## Calculated maximum zone-centre phonon frequency without LO shift and mean nearest-neighbour distance for crystals that contain gallium

Below are the maximum zone-centre phonon frequency without LO shift and mean nearest-neighbour distance for 9 crystals that contain gallium. All values are my own calculations, done with MACE-MPA-0 in MACE.

```
crystal      structure  max. phonon at Γ, no LO shift (cm⁻¹)  mean nearest-neighbour distance (Å)
Sc2GaN3           Immm                                   572                                 2.18
Ga2AsP          Pmn2_1                                   343                                 2.41
AlGa2Cu3O6        C2/m                                   652                                 1.90
Sc2Ga4FeGe2     I4/mmm                                   274                                 2.57
YAl3Ga2N6           Cm                                   776                                 1.94
Al2GaP3           P3m1                                   436                                 2.38
Al4GaAs5          Imm2                                   338                                 2.48
Sc2AlGaSb4        P3m1                                   258                                 2.73
YSc3Ga2N6         P3m1                                   618                                 2.23
```

I get the largest mean nearest-neighbour distance for Sc2AlGaSb4, at 2.73 Å, and the smallest mean nearest-neighbour distance for AlGa2Cu3O6, at 1.90 Å. On the whole, the mean nearest-neighbour distance is smaller where the maximum zone-centre phonon frequency without LO shift is higher. An exception is YAl3Ga2N6: its maximum zone-centre phonon frequency without LO shift is higher than that of AlGa2Cu3O6 (776 cm⁻¹ against 652 cm⁻¹), yet its mean nearest-neighbour distance is larger (1.94 Å against 1.90 Å).